**Volume per atom and density of crystals of two elements**

For 8 crystals of two elements we compute the volume per atom and density with PBEsol, using VASP, and collect the results in the table below. The mean atomic mass does not come from the calculations. It follows directly from the formula.

```
crystal	structure	volume per atom (Å³)	mean atomic mass (u)	density (g/cm³)
VCr	Cmmm	11.92	51.5	7.17
Ni5Si8	Pm-3m	12.53	39.9	5.28
MoS2	fluorite	16.30	53.4	5.44
Hf8Si13	P1	17.81	85.4	7.96
LuHg	CsCl type	23.16	187.8	13.46
BiS2	rutile	26.94	91.0	5.61
HgTe	zinc blende	34.63	164.1	7.87
CsAu	CsCl type	36.35	164.9	7.54
```

Among these crystals, LuHg has the highest density, 13.46 g/cm³, and Ni5Si8 the lowest, 5.28 g/cm³. A higher mean atomic mass tends to go with a higher density in this table. One exception concerns CsAu and Hf8Si13: CsAu has the higher mean atomic mass, 164.9 u compared with 85.4 u, but its density, 7.54 g/cm³, is lower than the 7.96 g/cm³ of Hf8Si13. Although the atoms of CsAu weigh more than those of Hf8Si13, CsAu has the lower density. Its atoms occupy more space, 36.35 Å³ against 17.81 Å³, and this outweighs their greater mass.